# Crystals that contain oxygen: calculated net spin moments per atom

For this exercise we take 15 crystals that contain oxygen and tabulate their net spin moments per atom, values that were calculated with revPBE using GPAW 26.7.0. The calculations were done on structures relaxed beforehand with a separate method, PBE. Only the mean atomic mass does not stem from the calculations, since the formula already determines it.

```
crystal    structure  mean atomic mass (u)  net moment per atom (μB)
AlFeN2O8          C2                 19.90                     0.417
FeO        rock salt                 35.92                     2.001
CdCu3O4         P3m1                 45.88                     0.175
CdCo2O3         P3m1                 46.38                     0.993
TaFePb2O6      Fm-3m                 74.72                     0.500
MnCrO4          Cmmm                 28.49                     0.157
TiV2WO8         P2/m                 38.47                     0.279
Sr2VO4        I4/mmm                 41.45                     0.123
V2WMoO8           P1                 42.47                     0.470
Zr2HfMoO8       Pmm2                 48.74                     0.167
ZrHf2MoO8         P2                 56.01                     0.167
VBO3            R-3c                 21.95                     0.400
TaOsSb2O8        I-4                 61.89                     0.050
Li4CoCuO4       P2/m                 21.42                     0.113
Ba2ZrFeO6      Fm-3m                 51.77                     0.383
```

Sorting the crystals by mean atomic mass leaves the net spin moment per atom scattered, so within this table the two are not clearly related. If we split the table, the 4 crystals that contain iron come to a mean net spin moment per atom of 0.825 μB, and the remaining ones to 0.281 μB. Although the mean atomic mass of CdCu3O4 (45.88 u) is close to that of CdCo2O3 (46.38 u), the two crystals differ clearly in net spin moment per atom, with 0.175 μB and 0.993 μB.